This entry collects work function and net spin moment per atom for 10 films with (111) faces. The values come from PBE calculations carried out in Quantum ESPRESSO 7.5.

```json
[
  {"crystal": "NiPt3(111)", "crystal structure": "Cu3Au type", "film": "6.7 Å", "work function (eV)": 5.53, "net moment per atom (μB)": 0.4},
  {"crystal": "Ni3Pt(111)", "crystal structure": "Cu3Au type", "film": "8.4 Å", "work function (eV)": 5.19, "net moment per atom (μB)": 0.7},
  {"crystal": "FeNi3(111)", "crystal structure": "–", "film": "10 Å, Ni at the surface", "work function (eV)": 5.05, "net moment per atom (μB)": 1.3},
  {"crystal": "Cs2MoCl6(111)", "crystal structure": "Fm-3m", "film": "18.4 Å", "work function (eV)": 5.02, "net moment per atom (μB)": 0.2},
  {"crystal": "Ni3Pd(111)", "crystal structure": "–", "film": "8 Å, Ni at the surface", "work function (eV)": 5.01, "net moment per atom (μB)": 0.6},
  {"crystal": "FePd3(111)", "crystal structure": "Cu3Au type", "film": "6.7 Å", "work function (eV)": 4.97, "net moment per atom (μB)": 1.1},
  {"crystal": "Co2Ag(111)", "crystal structure": "–", "film": "7 Å, Co at the surface", "work function (eV)": 4.76, "net moment per atom (μB)": 1.3},
  {"crystal": "Ag2Ru(111)", "crystal structure": "antifluorite", "film": "7.2 Å", "work function (eV)": 4.74, "net moment per atom (μB)": 0.7},
  {"crystal": "Fe2Ag(111)", "crystal structure": "–", "film": "7 Å, Fe at the surface", "work function (eV)": 4.34, "net moment per atom (μB)": 2.1},
  {"crystal": "Ti3Ag(111)", "crystal structure": "Cu3Au type", "film": "4.7 Å", "work function (eV)": 4.14, "net moment per atom (μB)": 0.3}
]
```

Within this set, the net spin moment per atom and the work function vary largely independently of each other. NiPt3(111) has the largest work function in the table, at 5.53 eV, while Ti3Ag(111) has the smallest, at 4.14 eV.